**Computed mean nearest-neighbour distance, formation energy, maximum zone-centre phonon frequency without LO shift and shear modulus for a set of crystals of space group Amm2**

What follows is a table of 13 crystals of space group Amm2 together with their mean nearest-neighbour distance, formation energy, maximum zone-centre phonon frequency without LO shift and shear modulus, each value calculated with MACE-MPA-0 in MACE 0.3.16.

| crystal | mean nearest-neighbour distance (Å) | formation energy (eV/atom) | max. phonon at Γ, no LO shift (cm⁻¹) | shear modulus (GPa) |
|---|---|---|---|---|
| Ag2AuSn | 2.97 | -0.054 | 126.11 | 14.2 |
| ScNbGe2O6 | 1.95 | -2.325 | 704.57 | 24.0 |
| Mn5Ir2Mo | 2.54 | -0.139 | 203.05 | 77.7 |
| Ni5CuBi2 | 2.56 | 0.119 | 212.93 | 21.6 |
| Y2Fe5Ni5 | 2.52 | -0.167 | 288.24 | 62.4 |
| Al3CoNiCu | 2.43 | -0.340 | 359.87 | 54.6 |
| Al3NiCuRu3 | 2.55 | -0.430 | 332.95 | 95.5 |
| CrNi2B3 | 1.95 | -0.263 | 708.60 | 120.9 |
| Ta3Nb3Si4 | 2.52 | -0.626 | 415.61 | 127.5 |
| AlGa3Sb2P2 | 2.47 | -0.268 | 382.12 | 32.5 |
| NbInPb2O6 | 2.06 | -1.903 | 698.42 | 31.2 |
| NiCu4AgSn2 | 2.68 | 0.022 | 192.19 | 31.6 |
| Li8ZrSnO8 | 1.98 | -2.238 | 676.48 | 39.6 |

As a broad tendency, the crystals with a larger mean nearest-neighbour distance are the ones with a lower maximum zone-centre phonon frequency without LO shift, though not in every case. The tendency does not hold for Ta3Nb3Si4 and Al3CoNiCu. Here the crystal with the larger mean nearest-neighbour distance is Ta3Nb3Si4 (2.52 Å against 2.43 Å), but the maximum zone-centre phonon frequency without LO shift of Ta3Nb3Si4 (415.61 cm⁻¹) is higher than that of Al3CoNiCu (359.87 cm⁻¹). For the 3 entries that contain oxygen, the maximum zone-centre phonon frequency without LO shift averages 693.16 cm⁻¹, compared with 322.17 cm⁻¹ for all other entries.